For 11 crystals of space group P-6m2, the mean nearest-neighbour distance and density were calculated with PET-OMAD-S, using UPET 0.3.1. The results are given in the table below. The mean atomic mass is given by the formula of each crystal and does not come from the calculations.

| crystal | mean nearest-neighbour distance (Å) | mean atomic mass (u) | density (g/cm³) |
|---|---|---|---|
| LiMg | 3.071 | 15.62 | 1.214 |
| Ti2P4S | 2.351 | 35.96 | 2.856 |
| Li5Hg | 2.943 | 39.22 | 3.215 |
| Ti4AlInN2 | 2.273 | 45.16 | 5.581 |
| Al3Ag | 2.800 | 47.20 | 4.825 |
| SrAlSi | 2.757 | 47.56 | 3.282 |
| AlInGe4N2 | 2.380 | 57.54 | 5.695 |
| ZrTi2 | 2.765 | 62.32 | 5.661 |
| CaCdAsCl | 2.675 | 65.72 | 3.924 |
| HfTi2 | 2.756 | 91.41 | 8.384 |
| Ag3Au3Sn2 | 2.925 | 143.99 | 13.062 |

There is no clear tendency linking the mean nearest-neighbour distance to the density here. Although the density of Ti4AlInN2 (5.581 g/cm³) is close to that of ZrTi2 (5.661 g/cm³), their mean nearest-neighbour distance differs clearly: 2.273 Å against 2.765 Å.

These calculations say nothing about whether each crystal can be made. Some of them exist only on paper.